### Table of formation energy and maximum zone-centre phonon frequency without LO shift for crystals that contain lead

The table below covers 9 crystals that contain lead. Its columns give the formation energy and maximum zone-centre phonon frequency without LO shift. None of these values was measured. They come from PBEsol calculations in VASP 6.6.1.

| crystal | structure | formation energy (eV/atom) | max. phonon at Γ, no LO shift (cm⁻¹) |
|---|---|---|---|
| ZrPb3 | I4/mmm | 0.017 | 127 |
| Pb2TeSe | R3m | -0.228 | 152 |
| MoPb2 | P6_222 | 0.667 | 156 |
| SnPb2SeS2 | I4/mmm | -0.514 | 168 |
| ZnNiPb2 | P-3m1 | 0.057 | 204 |
| SrPt2PbO6 | P-6m2 | -1.124 | 619 |
| Sn3PbO8 | Cmmm | -1.554 | 708 |
| BaTi2PbO6 | Pmm2 | -2.816 | 761 |
| PbSO3 | P2_1/m | -1.395 | 899 |

Compare the formation energy with the maximum zone-centre phonon frequency without LO shift. On the whole, a higher formation energy comes with a lower maximum zone-centre phonon frequency without LO shift. MoPb2 and ZrPb3 break the pattern. MoPb2 has the higher formation energy, at 0.667 eV/atom against 0.017 eV/atom. Its maximum zone-centre phonon frequency without LO shift, 156 cm⁻¹, is higher than the 127 cm⁻¹ of ZrPb3. The 4 crystals that contain oxygen have a mean maximum zone-centre phonon frequency without LO shift of 747 cm⁻¹. For the others the mean is 161 cm⁻¹.